Calculated values of electron affinity, mean nearest-neighbour distance, ionisation energy and surface energy for films that contain oxygen

For 18 films that contain oxygen, the electron affinity, mean nearest-neighbour distance, ionisation energy and surface energy were calculated with r2SCAN, using VASP 6.6.1, and are given in the following table.

```
crystal        crystal structure    film  electron affinity (eV)  mean nearest-neighbour distance (Å)  ionisation energy (eV)  surface energy (J/m²)
AgReO4(001)               I4_1/a  11.3 Å                     5.1                               1.8748                   7.323                   0.28
ZnSnO3(0001)                 R-3  18.7 Å                     4.6                               2.0057                   7.040                   0.56
NbVO5(010)                    Cm   3.7 Å                     4.5                               1.7446                   7.149                   0.59
Li2O(111)           antifluorite   7.9 Å                     0.7                               1.9680                   4.145                   0.66
HfTiO4(001)                 C2/m  19.6 Å                     3.4                               1.8996                   7.005                   0.68
Nb2O5(110)                  C2/m  11.0 Å                     4.2                               1.8401                   6.966                   0.74
LaSO(110)                   Cmce  10.7 Å                     1.6                               2.2167                   3.809                   0.97
Zn2CdO3(110)              Cmc2_1  10.1 Å                     4.7                               1.9722                   5.807                   1.07
NbVO4(100)               P-42_1m   9.4 Å                     5.1                               1.9017                   5.647                   1.12
GeO2(100)                 rutile   6.6 Å                     5.9                               1.8408                   8.889                   1.22
MgSb2O6(100)            P4_2/mnm   9.5 Å                     6.3                               1.9589                   8.596                   1.51
CuRhO2(11-20)               R-3m   7.7 Å                     4.6                               1.8722                   4.688                   1.55
AlAgO2(010)               Pna2_1  10.3 Å                     4.9                               1.8744                   5.997                   1.58
Al4GeO8(001)                C2/m  15.1 Å                     4.1                               1.7830                   6.872                   1.74
SnO2(001)                   Pbcn  13.1 Å                     6.5                               2.0241                   7.542                   1.75
MgZnO2(10-10)               R-3m   3.5 Å                     3.7                               1.9763                   5.601                   1.75
SiO2(010)                     Cc  13.1 Å                     4.3                               1.5815                   6.624                   1.97
ZrTiO4(001)                 P2_1  10.2 Å                     1.2                               1.9370                   4.218                   2.64
```

The largest electron affinity in the table belongs to SnO2(001), with 6.5 eV, and the smallest to Li2O(111), with 0.7 eV. The ionisation energy and the electron affinity tend to rise together across the table. A counterexample is provided by HfTiO4(001) and CuRhO2(11-20). The ionisation energy is 7.005 eV for HfTiO4(001) and 4.688 eV for CuRhO2(11-20), so that of HfTiO4(001) is higher. The electron affinity is 3.4 eV for HfTiO4(001) and 4.6 eV for CuRhO2(11-20), so that of HfTiO4(001) is smaller.